## Crystals of space group Cmcm, with formation energy and maximum atomic spin moment

Given below are formation energy and maximum atomic spin moment of 18 crystals of space group Cmcm, as calculated with PBE+U using VASP. Mean atomic masses are taken from the formulas, not from the calculations.

```
crystal      mean atomic mass (u)  formation energy (eV/atom)  max. spin moment of an atom (μB)
GdZn10Ru2                   77.94                       −0.16                               7.0
Gd2Al5Ga                    64.89                       −0.36                               7.0
GdGa10Ni2                   74.76                       −0.24                               6.9
Eu2Mn2Zn3Sb                 91.46                       −0.18                               6.8
EuPt2Sn3                   149.71                       −0.50                               6.8
Eu2LuNi2P3                  86.15                       −0.97                               6.7
CsZrMnF7                    41.21                       −3.62                               4.7
MnCrAgO4                    39.83                       −1.53                               4.6
Fe3BiO6                     47.25                       −1.60                               4.2
KLi2FeO3                    22.40                       −1.87                               4.1
RbZrFeF7                    36.55                       −3.50                               3.8
Li4MnO4                     16.30                       −2.05                               3.0
NaVCoO4                     28.12                       −2.06                               2.7
CrI2O7                      41.78                       −1.14                               2.4
K3VSi2O7                    25.88                       −2.74                               1.9
In2NiF5                     47.92                       −2.15                               1.8
NiSn2O5                     47.01                       −1.83                               1.8
Na3NiPdO4                   33.12                       −1.33                               1.1
```

The formation energy ranges from −3.62 eV/atom for CsZrMnF7 to −0.16 eV/atom for GdZn10Ru2. A tendency is seen: as the mean atomic mass rises, the formation energy mostly rises with it. Against this trend, the formation energy of In2NiF5 (−2.15 eV/atom) is lower than that of Na3NiPdO4 (−1.33 eV/atom), even though the mean atomic mass of In2NiF5 (47.92 u) is higher than that of Na3NiPdO4 (33.12 u). One more exception concerns CsZrMnF7 and KLi2FeO3. The mean atomic mass is higher for CsZrMnF7 (41.21 u) than for KLi2FeO3 (22.40 u), while the formation energy of CsZrMnF7 (−3.62 eV/atom) is lower than that of KLi2FeO3 (−1.87 eV/atom). Similar mean atomic mass does not imply similar formation energy, as shown by CsZrMnF7 (41.21 u, −3.62 eV/atom) and CrI2O7 (41.78 u, −1.14 eV/atom). Calculations of this kind do not show whether all of these crystals can be made. Some exist only on paper.